**Films that contain scandium compared by surface energy, mean nearest-neighbour distance and electron affinity**

For 10 films that contain scandium, the table gives the surface energy, mean nearest-neighbour distance and electron affinity as calculated with PBE in VASP 6.6.1.

| crystal | crystal structure | film | surface energy (J/m²) | mean nearest-neighbour distance (Å) | electron affinity (eV) |
|---|---|---|---|---|---|
| ScCuTe2(11-20) | P3m1 | 6.4 Å | 0.433 | 2.655 | 4.378 |
| Sc2GaN3(010) | Immm | 9.0 Å | 0.917 | 2.171 | 3.090 |
| La2ScAlO6(11-20) | R-3 | 5.6 Å | 0.928 | 1.993 | 2.043 |
| ScInO3(10-10) | P6_3/mmc | 6.0 Å | 0.934 | 2.075 | 4.561 |
| Sc4InN5(110) | I4/mmm | 9.1 Å | 1.029 | 2.207 | 2.948 |
| LuScBiSb(11-20) | R3m | 6.4 Å | 1.030 | 2.943 | 3.999 |
| Sc4AlN5(110) | I4/mmm | 4.5 Å | 1.075 | 2.079 | 2.663 |
| ScGaIn2O6(11-20) | P-6m2 | 5.1 Å | 1.118 | 1.977 | 4.184 |
| ScGaO3(11-20) | R-3 | 10.4 Å | 1.239 | 1.961 | 3.499 |
| Sc3InN4(11-20) | R-3m | 6.5 Å | 2.097 | 2.102 | 3.033 |

ScInO3(10-10) has the largest electron affinity in the table (4.561 eV), and La2ScAlO6(11-20) has the smallest electron affinity (2.043 eV). Across the table, the surface energy does not follow the electron affinity in any clear way.